**Calculated mean nearest-neighbour distance and lattice parameter c for crystals of space group R-3 that contain hydrogen**

The table below lists the mean nearest-neighbour distance and lattice parameter c of 7 crystals of space group R-3 that contain hydrogen, calculated with PBEsol in GPAW.

\begin{tabular}{lrr}
\hline
crystal & mean nearest-neighbour distance (Å) & c (Å) \\
\hline
PdSnH6 & 1.706 & 12.434 \\
AsTe3H & 2.359 & 15.453 \\
CdPtH6 & 1.690 & 11.977 \\
MgGeH6 & 1.719 & 12.288 \\
ZnGeH6 & 1.710 & 11.943 \\
SbTe3H & 2.386 & 16.133 \\
CaGeH6 & 1.762 & 12.745 \\
\hline
\end{tabular}

A larger lattice parameter c tends to come with a larger mean nearest-neighbour distance in this table. PdSnH6 and MgGeH6 go against this: PdSnH6 has a lattice parameter c of 12.434 Å and MgGeH6 one of 12.288 Å, but the mean nearest-neighbour distance is 1.706 Å for PdSnH6 and 1.719 Å for MgGeH6, so that of PdSnH6 is smaller. The largest lattice parameter c belongs to SbTe3H, and the smallest to ZnGeH6.